Results for films with (100) faces: density of states near the Fermi level and work function

For 8 films with (100) faces, we calculated the density of states near the Fermi level and work function with RPBE, using SIESTA. The results are collected in the table. Note the two steps: the structures were relaxed with PBE, and the properties were calculated afterwards with a different method.

```
crystal         crystal structure    film  DOS within 0.2 eV of the Fermi level (states/eV per atom)  work function (eV)
PtSi(100)                    Pnma  11.3 Å                                                       0.29               4.782
SiSn(100)                   I-4m2  16.1 Å                                                       0.41               3.925
W4BO(100)                   I-4m2   8.7 Å                                                       0.51               4.183
YNi2B2C(100)               I4/mmm   5.3 Å                                                       0.53               3.598
TaNbAsP(100)                 Imm2  10.1 Å                                                       0.56               4.222
HfCoNiSi2(100)              I-4m2   3.7 Å                                                       0.57               4.088
V2CoRuSi2(100)             Pmn2_1   5.5 Å                                                       1.12               4.332
Rh5Ir(100)                   C2/m  13.3 Å                                                       1.44               4.731
```

If you sort the crystals by work function, the density of states near the Fermi level column shows no clear pattern. With 1.44 states/eV per atom, the density of states near the Fermi level of Rh5Ir(100) is the highest in this table. The density of states near the Fermi level of PtSi(100), 0.29 states/eV per atom, is the lowest.